Crystals of space group P4mm compared by minimum optical phonon frequency and density

Below are 12 crystals of space group P4mm with their minimum optical phonon frequency and density. The values come from MACE-MPA-0+D3(BJ) calculations in MACE 0.3.16.

```
crystal,min. optical phonon at Γ (cm⁻¹),density (g/cm³)
Cu2Bi2SeSO2,54.29,8.7
Ag2ICl,-28.10,6.3
NaHf2BiO6,-40.21,8.1
In2IBrO2,-43.85,6.3
CaZr3Pb2O9,-48.03,6.5
CaSn3Pb2O9,-66.18,7.7
SrCaHf2O6,-66.49,6.9
MgGeO3,-73.40,4.3
KYTaInO6,-93.08,6.4
Zn3Pb5O8,-134.88,7.7
BaTiO3,-141.22,5.9
TaGaPb2N4,-151.04,10.0
```

Of all the entries, Cu2Bi2SeSO2 has the highest minimum optical phonon frequency, at 54.29 cm⁻¹. The lowest is that of TaGaPb2N4, at -151.04 cm⁻¹. No clear link between the density and the minimum optical phonon frequency can be seen here. A negative frequency in the table stands for an imaginary phonon mode, so the structure is not stable in the form considered.